Change in volume per atom and distance to the site's neighbours for a set of point defects in crystals that contain silicon

Calculations with PBE in CP2K gave the change in volume per atom and distance to the site's neighbours of 16 point defects in crystals that contain silicon, which are listed here.

| crystal | crystal structure | defect | change in volume (%) | mean distance to neighbours (Å) |
|---|---|---|---|---|
| TiTaSi2 | R-3m | 14.3% Zr | 1.0 | 2.6559 |
| Co3PdSi4 | R3 | 25% Ga | 3.4 | 2.6644 |
| Ti2Si3C5 | R3m | 25% In | 2.5 | 2.2029 |
| SiO2 | P3_221 | 5.56% F | 6.0 | 2.0914 |
| SiSn | P3m1 | 8.33% Al | 0.8 | 2.6678 |
| Si4SnC5 | R3m | As-doped, cell of 40 atoms | 3.7 | 2.2869 |
| ZrCuSiAs | P4/nmm | 12.5% Ga | 0.3 | 2.7468 |
| LaTi3Si4 | Pm | 12.5% Sb | 3.3 | 2.8799 |
| RuSi | P2_13 | 25% Re | 0.7 | 2.7212 |
| SrAl2Si2 | P-3m1 | Ga-doped, cell of 30 atoms | 0.6 | 2.5916 |
| Si3Ge5 | P-43m | 8.33% Ga | 0.5 | 2.4642 |
| Cd4SiSnO8 | F-43m | 25% Al | -5.1 | 2.0611 |
| Ti3TaSi4 | Pmmm | 16.7% Zr | 2.7 | 2.8847 |
| Si3Ge3N8 | Pm | Sb-doped, cell of 28 atoms | 3.8 | 2.0675 |
| SiGe | P-6m2 | 6.25% In | 1.9 | 2.5846 |
| SiGe7 | P3m1 | Al-doped, cell of 32 atoms | -0.1 | 2.4750 |

The distance to the site's neighbours ranges from 2.0611 Å for Cd4SiSnO8 with 25% Al to 2.8847 Å for Ti3TaSi4 with 16.7% Zr. No consistent relation between the distance to the site's neighbours and the change in volume per atom is apparent here. Although SiO2 with 5.56% F and Cd4SiSnO8 with 25% Al differ little in distance to the site's neighbours, with 2.0914 Å and 2.0611 Å, the change in volume per atom is 6.0 % for SiO2 with 5.56% F and -5.1 % for Cd4SiSnO8 with 25% Al.